### Results for crystals that contain selenium: minimum direct gap and effective hole mass

This table holds minimum direct gap and effective hole mass of 9 crystals that contain selenium, all worked out by calculation in VASP with LDA.

```
crystal             minimum direct gap (eV)  hole mass (mₑ)
Zn3Te2Se (P3m1)                       0.557             0.2
MgCd3Te2Se2 (P3m1)                    0.431             0.2
Zn5TeSe4 (R3m)                        0.425             0.2
Zn3BeCd4Se8 (Pm)                      0.842             0.2
MgZn3Cd2Se6 (P31m)                    1.001             0.3
MgZn4SeS4 (R3m)                       1.633             0.4
Mg3Te2Se (P3m1)                       1.796             0.4
MoTeSe (P-6m2)                        0.722             0.7
WMoSe2S2 (P-6m2)                      1.246             0.8
```

Crystals with a larger minimum direct gap mostly have a larger effective hole mass as well. MgZn3Cd2Se6 and MoTeSe are an exception. The minimum direct gap of MgZn3Cd2Se6, 1.001 eV, exceeds that of MoTeSe, 0.722 eV, yet the effective hole mass of MgZn3Cd2Se6 is smaller: 0.3 mₑ against 0.7 mₑ. Mg3Te2Se is another exception. It has the larger minimum direct gap (1.796 eV against 1.246 eV for WMoSe2S2), yet its effective hole mass is smaller, at 0.4 mₑ against 0.8 mₑ. Among the crystals, the 4 that contain magnesium average 1.215 eV in minimum direct gap. The others average 0.758 eV.